**Results for single layers: work function, band gap, density of states near the Fermi level and energy above the bulk**

The table below lists the work function, band gap, density of states near the Fermi level and energy above the bulk of 14 single layers, all of which I calculated with PBE+D3(BJ) in GPAW.

| crystal | work function (eV) | band gap (eV) | DOS within 0.2 eV of the Fermi level (states/eV per atom) | energy above the bulk (J/m²) |
|---|---|---|---|---|
| ScNbSe2S2 | 5.8 | 0.00 | 0.2 | 0.397 |
| ZrHfAs2Br2 | 4.9 | 0.00 | 0.2 | 0.453 |
| Hf2TiTe3Se3 | 4.9 | 0.00 | 0.3 | 0.492 |
| VMn3O8 | 6.5 | 0.00 | 0.3 | 0.288 |
| Zr2HfSnTe8 | 5.1 | 0.00 | 0.3 | 0.479 |
| ZrHf2TaSe8 | 5.0 | 0.00 | 0.3 | 0.483 |
| Ca2FeClO3 | 4.7 | 0.00 | 0.4 | 0.491 |
| ZrPbPBr | 4.2 | 0.00 | 0.4 | 0.426 |
| CrNiO4 | 7.2 | 0.00 | 0.4 | 0.322 |
| NbVS4 | 5.9 | 0.00 | 0.5 | 0.555 |
| TaIN | 3.5 | 0.00 | 0.6 | 0.652 |
| TaMoSe4 | 5.4 | 0.00 | 0.6 | 0.620 |
| VSbSe4 | 5.3 | 0.00 | 0.6 | 0.500 |
| Nb3Se2S4 | 5.8 | 0.00 | 0.9 | 0.555 |

When I compared the energy above the bulk with the density of states near the Fermi level, a higher energy above the bulk was most of the time linked to a higher density of states near the Fermi level. For Hf2TiTe3Se3 and ZrPbPBr, the relation is reversed. The energy above the bulk of Hf2TiTe3Se3 is higher (0.492 J/m² against 0.426 J/m²), but its density of states near the Fermi level is lower (0.3 states/eV per atom against 0.4 states/eV per atom). For the 3 crystals that contain oxygen, I got a mean energy above the bulk of 0.367 J/m², compared with 0.510 J/m² for all other crystals in the table. Hf2TiTe3Se3 and VSbSe4 have nearly the same energy above the bulk (0.492 J/m² and 0.500 J/m²), but their densities of states near the Fermi level are clearly different, at 0.3 states/eV per atom and 0.6 states/eV per atom.